# Crystals with the rutile structure: band gaps

I calculated the band gaps of 9 crystals with the rutile structure with PBE in FLEUR, and the table below lists the results. Unlike the other columns, the mean atomic mass needs no calculation, since the formula fixes it.

```
crystal	band gap (eV)	mean atomic mass (u)
MnO2	0.000	29.0
ZnF2	3.522	34.5
Ti2N	0.000	36.6
BeF2	8.715	15.7
SrCl2	5.254	52.8
HfO2	3.895	70.2
NbO2	0.000	41.6
ZnCl2	2.969	45.4
IrO2	0.000	74.7
```

Mean band gap: 0.974 eV over the 4 crystals that contain oxygen, 4.092 eV over the rest. As far as I can tell, the band gap and the mean atomic mass vary independently in this table.

Measured band gaps are usually larger than those calculated with PBE.